Here are the density, volume per atom and elastic constant C12 of 8 crystals of space group R3m that contain carbon. None of these values is taken from experiment: each comes from my own PBEsol calculation in the unnamed code.

```
crystal,density (g/cm³),volume per atom (Å³),C12 (GPa)
TaMoCN,11.8,10.63,258
VMoC2,6.0,11.81,202
Ta2Nb2C3,11.4,12.17,165
ZrTaNbVC4,8.9,10.82,154
TaVMoC2,10.4,11.24,133
HfNbC,10.6,14.84,118
ZrNbC,7.1,15.19,115
Al2CS,2.7,15.34,67
```

In most cases, the crystal with the larger volume per atom has the lower elastic constant C12. One counterexample is VMoC2 compared with ZrTaNbVC4. Its volume per atom is larger (11.81 Å³ versus 10.82 Å³), while its elastic constant C12 is higher (202 GPa versus 154 GPa). In this table TaMoCN has the highest elastic constant C12, 258 GPa, and Al2CS the lowest, 67 GPa. Calculations of this kind do not show whether all of these crystals can be made, and some exist only on paper.